# The mean nearest-neighbour distance and density of crystals that contain copper

Here are 15 crystals that contain copper with their mean nearest-neighbour distance and density. None of these numbers were measured. They come from MACE-MPA-0 calculations run in MACE 0.3.16. The mean atomic mass is not a calculated result. It follows directly from each formula.

```
crystal,structure,mean nearest-neighbour distance (Å),density (g/cm³),mean atomic mass (u)
ScTi2CuO6,I-42m,2.0216,4.6,30.02
CuGeO2,P4/nmm,2.0358,4.7,42.04
InCuPI,I2_12_12_1,2.4694,5.0,84.06
AlCuTe2,Pmn2_1,2.5911,5.1,86.43
Al8Cu3Ir,C222,2.5563,5.5,49.89
TaCuS3,Pnma,2.2963,5.5,68.14
Al2GaCu2,P3m1,2.4748,5.6,50.16
Sr2Cu3O5,Immm,2.0963,5.8,44.59
ZnCu3O4,Imm2,1.9967,5.9,40.00
MgZnCu2O4,Pmmm,2.1217,6.0,35.10
LiCuSn2,P-3m1,2.6931,6.0,76.98
Sr3Cu2PbO6,C2,2.1718,6.4,57.76
Ti7CoCu8,Pmm2,2.5545,6.7,56.40
InCu5,P-62m,2.6048,8.8,72.09
Ni2CuIr,P4/mmm,2.5627,12.8,93.29
```

In most cases, the crystal with the higher mean atomic mass also has the larger mean nearest-neighbour distance. TaCuS3 and Al8Cu3Ir go against the trend. The mean atomic mass is 68.14 u for TaCuS3 and 49.89 u for Al8Cu3Ir. But the mean nearest-neighbour distance is 2.2963 Å for TaCuS3 and 2.5563 Å for Al8Cu3Ir, so it is smaller for TaCuS3.